## Computed values for crystals that contain tungsten: mean nearest-neighbour distance, Fermi velocity and formation energy

The table below gives the mean nearest-neighbour distance, Fermi velocity and formation energy of 6 crystals that contain tungsten, calculated with RPBE in Quantum ESPRESSO. Mean atomic masses are taken from the formulae and do not come from the calculations.

```
crystal  structure  mean atomic mass (u)  mean nearest-neighbour distance (Å)  mean Fermi velocity (×10⁵ m/s)  formation energy (eV/atom)
WC        wurtzite                    98                                 1.99                             3.3                        0.42
WN         WC type                    99                                 2.21                             6.8                        0.10
WMoN2        P-6m2                    77                                 2.19                             5.9                       -0.06
TaWMo2        P2/m                   139                                 2.77                             7.2                       -0.09
TaWN          P3m1                   126                                 2.16                             5.9                       -0.21
VWN2         P-6m2                    66                                 2.14                             4.1                       -0.55
```

Of the crystals listed, TaWMo2 has the highest Fermi velocity (7.2 ×10⁵ m/s) and WC the lowest Fermi velocity (3.3 ×10⁵ m/s). On the whole, a larger mean nearest-neighbour distance goes with a higher Fermi velocity. Compare TaWN and VWN2: the mean nearest-neighbour distance differs little (2.16 Å against 2.14 Å), while the Fermi velocity differs markedly (5.9 ×10⁵ m/s against 4.1 ×10⁵ m/s).